The table below lists the volume per atom and maximum zone-centre phonon frequency without LO shift of 17 crystals of space group Pmm2, all calculated with PBE in GPAW 26.7.0.

| crystal | volume per atom (Å³) | max. phonon at Γ, no LO shift (cm⁻¹) |
|---|---|---|
| CdHgTeSe | 33.182 | 156.8 |
| SnPbSeS | 28.120 | 158.6 |
| BaPbAsBr | 48.056 | 167.4 |
| ZnHgTeSe | 29.845 | 171.4 |
| GeSn2Pb | 34.815 | 189.7 |
| BaPbPI | 48.932 | 249.2 |
| ZnCdSeS | 24.585 | 255.8 |
| CaPbPI | 42.088 | 275.2 |
| InTlAsP | 28.905 | 278.9 |
| AlInBiAs | 31.001 | 301.1 |
| GaTlAsP | 26.068 | 302.6 |
| SiGe2Sn | 25.878 | 336.6 |
| AlGaBiP | 26.567 | 365.7 |
| SiGe7 | 23.469 | 372.4 |
| AlTlAsP | 25.691 | 383.9 |
| HfTiPb2O6 | 14.029 | 707.0 |
| BaCaHf2O6 | 14.615 | 753.8 |

The maximum zone-centre phonon frequency without LO shift ranges from 156.8 cm⁻¹ for CdHgTeSe up to 753.8 cm⁻¹ for BaCaHf2O6. The maximum zone-centre phonon frequency without LO shift and the volume per atom run roughly against each other in this table, in that a higher maximum zone-centre phonon frequency without LO shift usually comes with a smaller volume per atom.

Comparing CaPbPI and SnPbSeS shows an exception. The maximum zone-centre phonon frequency without LO shift is higher for CaPbPI (275.2 cm⁻¹) than for SnPbSeS (158.6 cm⁻¹). The volume per atom, however, is larger for CaPbPI (42.088 Å³) than for SnPbSeS (28.120 Å³). Averaged over the 4 entries that contain selenium, the maximum zone-centre phonon frequency without LO shift comes to 185.7 cm⁻¹, against 360.3 cm⁻¹ for the remaining crystals. In AlTlAsP 383.9 cm⁻¹, GaTlAsP 302.6 cm⁻¹, InTlAsP 278.9 cm⁻¹, where only one element moves down its group of the periodic table, the maximum zone-centre phonon frequency without LO shift goes down each time.